Here are 17 crystals of space group Pnma. The columns show band gap and formation energy. These are calculated values. The method is PBEsol, and the program is GPAW.

| crystal | band gap (eV) | formation energy (eV/atom) |
|---|---|---|
| CdAu | 0.00 | −0.20 |
| TiGe | 0.00 | −0.68 |
| AlAu | 0.00 | −0.43 |
| LuPtSi | 0.00 | −1.21 |
| PdSi | 0.00 | −0.61 |
| NiSi | 0.00 | −0.58 |
| MnCoBi | 0.00 | 0.36 |
| HfPtSi | 0.00 | −1.15 |
| ScCoSi | 0.00 | −0.91 |
| CoP | 0.00 | −0.71 |
| TaCuS3 | 0.33 | −0.82 |
| CuBiS2 | 0.47 | −0.33 |
| CsSnBr3 | 2.23 | −1.36 |
| PbZrO3 | 2.57 | −2.54 |
| CsPbBr3 | 2.72 | −1.44 |
| LaTa3O9 | 2.78 | −3.08 |
| ScAlO3 | 4.62 | −3.35 |

MnCoBi has the highest formation energy in the table, at 0.36 eV/atom. ScAlO3 has the lowest, at −3.35 eV/atom. There is an inverse trend here. Where the formation energy is higher, the band gap is mostly smaller. Not every pair fits. CuBiS2 has the higher formation energy, −0.33 eV/atom compared with −1.21 eV/atom for LuPtSi. Its band gap, 0.47 eV, is larger than the 0.00 eV of LuPtSi. Consider the crystals that contain oxygen. There are 3 of them. On average their formation energy is −2.99 eV/atom, against −0.72 eV/atom for the others.